Calculated band gap, elastic constant C12 and formation energy of crystals of space group I-42m

The table below collects the band gap, elastic constant C12 and formation energy of 12 crystals of space group I-42m, all of which were calculated with LDA in CP2K.

```
crystal	band gap (eV)	C12 (GPa)	formation energy (eV/atom)
Ag2HgSiTe4	0.00	44.9	-0.0419
Ag2HgSnSe4	0.00	53.5	-0.1804
In4AsP3	0.27	53.8	-0.2159
ZnGa2SiAs4	0.81	53.8	-0.2515
Al2CuAgTe4	0.59	49.2	-0.3057
ZnAl2SiAs4	1.30	55.7	-0.3307
Ga4AsP3	1.30	60.4	-0.4007
GaCd2AgSe4	0.21	54.2	-0.4655
Al4AsP3	1.34	63.4	-0.6005
Cs2HgSnTe4	0.53	14.3	-0.6053
GaCd2AgS4	0.75	63.7	-0.6392
Zn2GaAgS4	1.39	71.7	-0.7741
```

There is a general tendency for the band gap to increase along with the elastic constant C12: a higher elastic constant C12 usually goes together with a larger band gap. Ag2HgSnSe4 runs against this tendency: its elastic constant C12 of 53.5 GPa is higher than that of Cs2HgSnTe4 (14.3 GPa), yet its band gap, 0.00 eV, is smaller than the 0.53 eV found for Cs2HgSnTe4.